Calculated electron affinity and minimum direct gap of films with (11-20) faces

The table lists 10 films with (11-20) faces with their electron affinity and minimum direct gap. All values were calculated with PBE in the unnamed code.

| crystal | crystal structure | film | electron affinity (eV) | minimum direct gap (eV) |
|---|---|---|---|---|
| AlGaIn2P4(11-20) | P3m1 | 6.1 Å | 4.386 | 1.212 |
| AlGaBAs3(11-20) | P3m1 | 9.6 Å | 4.324 | 0.902 |
| In4CdAs4S(11-20) | R3m | 8.7 Å | 4.170 | 0.881 |
| HgZnTe2(11-20) | R3m | 6.8 Å | 4.081 | 1.041 |
| Ga2InAs2P(11-20) | P3m1 | 10.3 Å | 4.045 | 0.942 |
| Al4SiC2(11-20) | R-3m | 3.6 Å | 3.729 | 1.155 |
| Si5Sn(11-20) | P3m1 | 8.0 Å, H-capped | 3.507 | 1.203 |
| BN(11-20) | wurtzite | 6.4 Å | 2.866 | 4.013 |
| Li4CdP2(11-20) | R-3m | 4.4 Å | 2.448 | 1.364 |
| SrCeO3(11-20) | P3m1 | 9.6 Å | 2.415 | 1.809 |

At the top of the range in minimum direct gap is BN(11-20), with 4.013 eV. At the bottom is In4CdAs4S(11-20), with 0.881 eV. Crystals with a larger minimum direct gap mostly have a smaller electron affinity. An exception to the trend: AlGaIn2P4(11-20) has a larger minimum direct gap than Ga2InAs2P(11-20) (1.212 eV against 0.942 eV), but a larger electron affinity (4.386 eV against 4.045 eV). The minimum direct gap of AlGaIn2P4(11-20) is 1.212 eV, close to the 1.203 eV of Si5Sn(11-20). The electron affinity, however, is 4.386 eV for AlGaIn2P4(11-20) and 3.507 eV for Si5Sn(11-20).